The following table contains the effective hole mass, band gap and volume per atom of 11 crystals that contain magnesium. These values were obtained by calculation with PBE, run in Quantum ESPRESSO 7.5.

\begin{tabular}{lrrrr}
\hline
crystal & structure & hole mass (mₑ) & band gap (eV) & volume per atom (Å³) \\
\hline
Mg3ZnSe4 & P-43m & 0.43 & 2.078 & 26.063 \\
MgZnCd2Se2S2 & Fmm2 & 0.33 & 1.237 & 25.540 \\
MgZn2Hg3S6 & P3m1 & 0.19 & 0.319 & 23.915 \\
Mg2SO4 & P2/c & 0.60 & 1.187 & 16.130 \\
Mg2GeSnO4 & Pm & 1.17 & 1.741 & 15.596 \\
MgTa2SnO8 & Amm2 & 1.53 & 2.242 & 14.140 \\
MgV2O6 & C2/m & 3.21 & 2.446 & 13.752 \\
MgZn2CdO4 & Cm & 0.59 & 0.815 & 13.373 \\
Mg5ZnO6 & P-6m2 & 2.53 & 2.612 & 11.441 \\
MgSiO3 & P2\_1/c & 6.91 & 4.688 & 10.815 \\
LiMg6GaO8 & P4/mmm & 1.41 & 2.474 & 9.536 \\
\hline
\end{tabular}

The volume per atom ranged from 9.536 Å³ for LiMg6GaO8 to 26.063 Å³ for Mg3ZnSe4. The table showed a tendency for the effective hole mass to be smaller in crystals where the volume per atom was larger. One exception was MgV2O6, whose volume per atom of 13.752 Å³ was larger than the 9.536 Å³ of LiMg6GaO8, while its effective hole mass, 3.21 mₑ, was larger than that of LiMg6GaO8, 1.41 mₑ. Averaged over the 8 crystals that contain oxygen, the volume per atom was 13.098 Å³, and over the remaining ones 25.173 Å³. It should be kept in mind that calculations of this kind did not establish that each crystal could be prepared, and some existed only in theory.